This page collects calculated values of elastic constant C13, longitudinal speed of sound and shear modulus for 19 crystals of four elements. All calculations were carried out in UPET with PET-MAD-S 1.6.

```
crystal      structure  C13 (GPa)  longitudinal speed of sound (km/s)  shear modulus (GPa)
B5SbAsP3           R3m      42.18                                8.64                  129
Sc3AlGa2N6        P3m1     119.89                                7.68                   65
Hf2VCN2           P3m1     130.54                                6.16                  152
HfTa2NbC4          R3m     174.45                                6.08                  154
Hf3Al2WC2         P3m1      85.52                                5.32                  116
Mg3Zn3Se2S4       P3m1      39.45                                5.19                   24
ZrTiPd2Sn2       P-4m2      88.10                                4.92                   55
Al2In4As3N3       P3m1      64.23                                4.84                   31
Ga4Sb2AsP         P3m1      25.64                                4.51                   36
BeAg2SnS4        I-42m      48.45                                4.47                   23
ZnAg2SiS4          I-4      54.41                                4.35                   15
NaHfCuN2         P-4m2      24.50                                4.18                   28
Al3GaInSb5         R3m      26.11                                4.14                   25
Zn2Hg2SeS3        P3m1      42.29                                3.73                   20
Cd2PbSe2S        P-3m1      46.66                                3.69                   26
Sr2Ag2BiAs       P-6m2      20.59                                3.46                   27
Ba2AuPtAs2       P-6m2      32.97                                3.41                   30
Zn3Hg3Te5Se       P3m1      28.93                                3.14                   17
Cs2TiAg2Se4   P4_2/mcm      15.07                                2.88                   13
```

The longitudinal speeds of sound and elastic constants C13 broadly follow each other: where the longitudinal speed of sound is higher, the elastic constant C13 is mostly higher too. A case that does not fit is the comparison of B5SbAsP3 (longitudinal speed of sound 8.64 km/s, elastic constant C13 42.18 GPa) with ZrTiPd2Sn2 (longitudinal speed of sound 4.92 km/s, elastic constant C13 88.10 GPa), where the higher longitudinal speed of sound is accompanied by a lower elastic constant C13. A mean elastic constant C13 of 130.17 GPa is found for the 3 crystals that contain carbon, against 44.97 GPa for all other entries. Of all entries, HfTa2NbC4 shows the highest elastic constant C13 (174.45 GPa). At the other end stands Cs2TiAg2Se4, with 15.07 GPa. Calculations of this kind do not show whether all of these crystals can be made, and some of them exist only on paper.